### The change in volume per atom, distance to the site's neighbours, gap between filled and empty levels and substitution energy of point defects in crystals that contain strontium

The table below lists the change in volume per atom, distance to the site's neighbours, gap between filled and empty levels and substitution energy of 10 point defects in crystals that contain strontium, as calculated with r2SCAN in the unnamed code.

```json
[
  {"crystal": "SrTiO3", "crystal structure": "cubic perovskite", "defect": "Y-doped, cell of 40 atoms", "change in volume (%)": 4.7, "mean distance to neighbours (Å)": 2.125, "gap between filled and empty levels (eV)": 0.00, "substitution energy (eV)": 3.613},
  {"crystal": "BaSr2Ti3O9", "crystal structure": "P-3m1", "defect": "Sb-doped, cell of 45 atoms", "change in volume (%)": 1.2, "mean distance to neighbours (Å)": 1.970, "gap between filled and empty levels (eV)": 0.00, "substitution energy (eV)": 6.236},
  {"crystal": "SrRu2O6", "crystal structure": "P-31m", "defect": "P-doped, cell of 27 atoms", "change in volume (%)": 1.4, "mean distance to neighbours (Å)": 1.928, "gap between filled and empty levels (eV)": 0.00, "substitution energy (eV)": 1.863},
  {"crystal": "Sr2Ti3O8", "crystal structure": "C2/m", "defect": "Sc-doped, cell of 26 atoms", "change in volume (%)": 2.3, "mean distance to neighbours (Å)": 2.109, "gap between filled and empty levels (eV)": 0.00, "substitution energy (eV)": 1.848},
  {"crystal": "SrSi2", "crystal structure": "P4_132", "defect": "Ge-doped, cell of 24 atoms", "change in volume (%)": 0.6, "mean distance to neighbours (Å)": 2.460, "gap between filled and empty levels (eV)": 0.00, "substitution energy (eV)": -0.110},
  {"crystal": "SrCd2AsP", "crystal structure": "P4mm", "defect": "Ga-doped, cell of 30 atoms", "change in volume (%)": -0.6, "mean distance to neighbours (Å)": 2.894, "gap between filled and empty levels (eV)": 0.00, "substitution energy (eV)": 0.673},
  {"crystal": "Sr3SnO", "crystal structure": "Pm-3m", "defect": "Bi-doped, cell of 35 atoms", "change in volume (%)": 0.0, "mean distance to neighbours (Å)": 3.679, "gap between filled and empty levels (eV)": 0.00, "substitution energy (eV)": -0.131},
  {"crystal": "Ba3SrH6Se12N2", "crystal structure": "P-6", "defect": "P-doped, cell of 24 atoms", "change in volume (%)": 0.0, "mean distance to neighbours (Å)": 1.628, "gap between filled and empty levels (eV)": 0.38, "substitution energy (eV)": 0.616},
  {"crystal": "Sr3SiO", "crystal structure": "Pnma", "defect": "Ge-doped, cell of 40 atoms", "change in volume (%)": 0.1, "mean distance to neighbours (Å)": 3.377, "gap between filled and empty levels (eV)": 0.60, "substitution energy (eV)": -0.547},
  {"crystal": "SrCa4O5", "crystal structure": "C2/m", "defect": "S-doped, cell of 30 atoms", "change in volume (%)": 4.4, "mean distance to neighbours (Å)": 2.655, "gap between filled and empty levels (eV)": 3.79, "substitution energy (eV)": 3.008}
]
```

Looking down the column for change in volume per atom, we find the largest value for Y-doped SrTiO3 (4.7 %) and the smallest for Ga-doped SrCd2AsP (−0.6 %). On the whole, the substitution energy is higher where the change in volume per atom is larger, though the tendency is not without exceptions. Not every pair fits, however. For Ge-doped Sr3SiO and Ga-doped SrCd2AsP the change in volume per atom is 0.1 % and −0.6 %, and the substitution energy is −0.547 eV and 0.673 eV, so the larger change in volume per atom here goes with the lower substitution energy. The mean change in volume per atom is 2.0 % for the 7 crystals that contain oxygen and 0.0 % for the rest of the table.

These are neutral defects, and the energies quoted assume that atoms are exchanged with the pure elements.